### Computed band gap and density for crystals that contain gallium

Calculations with revPBE in SIESTA have now been completed for 12 crystals that contain gallium, and the table presents the resulting band gap and density.

| crystal | structure | band gap (eV) | density (g/cm³) |
|---|---|---|---|
| AlGaO3 | R32 | 3.51 | 4.995 |
| Al3Ga2Sb2As3 | R3m | 0.00 | 4.227 |
| GaIn2SbAs2 | Imm2 | 0.00 | 5.112 |
| Y3GaN4 | P-43m | 0.48 | 4.791 |
| Ga2AsP | P3m1 | 0.63 | 4.400 |
| AlGaIn4N6 | Cm | 0.35 | 6.002 |
| AlGa3Sb4 | P-43m | 0.00 | 4.800 |
| GaInS3 | R3c | 0.00 | 4.318 |
| GaAlN2 | R-3m | 1.99 | 5.567 |
| GaAlN2 | P3m1 | 2.72 | 4.541 |
| GaIn2As2P | Imm2 | 0.00 | 4.822 |
| ScAlGaInO6 | Cm | 2.57 | 4.681 |

For these crystals, band gap and density appear to vary independently of each other. The 4 crystals that contain nitrogen have a mean density of 5.225 g/cm³, compared with 4.669 g/cm³ for the others.